For 6 crystals of four elements, the density, maximum atomic spin moment and mean nearest-neighbour distance were computed at the PBE level with the unnamed code. The table gives the results.

| crystal | density (g/cm³) | max. spin moment of an atom (μB) | mean nearest-neighbour distance (Å) |
|---|---|---|---|
| RbKHo2S4 (C2/m) | 4.488 | 3.8 | 2.887 |
| Ca2TiRuO6 (Fm-3m) | 4.573 | 1.0 | 2.102 |
| Sr2NiTeO6 (P4/mcc) | 5.869 | 1.2 | 2.110 |
| NaEuInHg (P4/nmm) | 7.229 | 6.8 | 3.306 |
| FeCo2MoP2 (P-62m) | 7.940 | 1.8 | 2.247 |
| FeNi3PtIr3 (P-4m2) | 16.006 | 2.6 | 2.580 |

At the top of the maximum atomic spin moment range stands NaEuInHg with 6.8 μB. At the bottom stands Ca2TiRuO6 with 1.0 μB. Ordering the crystals by maximum atomic spin moment and by mean nearest-neighbour distance gives identical sequences. These results say nothing about whether every crystal here can be made. Some of them exist only on paper.